**Table of elastic constant C13 and lattice parameter c for crystals of space group P-31m**

Here we list elastic constant C13 and lattice parameter c for 10 crystals of space group P-31m. The calculations used PBEsol and were run in VASP.

\begin{tabular}{lrr}
\hline
crystal & C13 (GPa) & c (Å) \\
\hline
GeSb2O6 & 64.07 & 4.8638 \\
SrPd2O6 & 67.44 & 5.3315 \\
CdPb2Cl6 & 32.96 & 5.9514 \\
SnSb2O6 & 61.50 & 5.2170 \\
NiAs2O6 & 80.85 & 4.3869 \\
CdP2O6 & 82.94 & 4.9149 \\
SrSb2O6 & 53.01 & 5.3785 \\
LiGaPb2O6 & 73.75 & 4.7103 \\
Ti2N & 131.40 & 4.7249 \\
CaSb2O6 & 55.97 & 5.0251 \\
\hline
\end{tabular}

In most cases, the lattice parameter c is smaller where the elastic constant C13 is higher. This is a tendency, not a rule. One exception is SrPd2O6. It has a higher elastic constant C13 than CaSb2O6 (67.44 GPa against 55.97 GPa), but its lattice parameter c is larger (5.3315 Å against 5.0251 Å). The elastic constant C13 is highest for Ti2N and lowest for CdPb2Cl6. The values are 131.40 GPa and 32.96 GPa.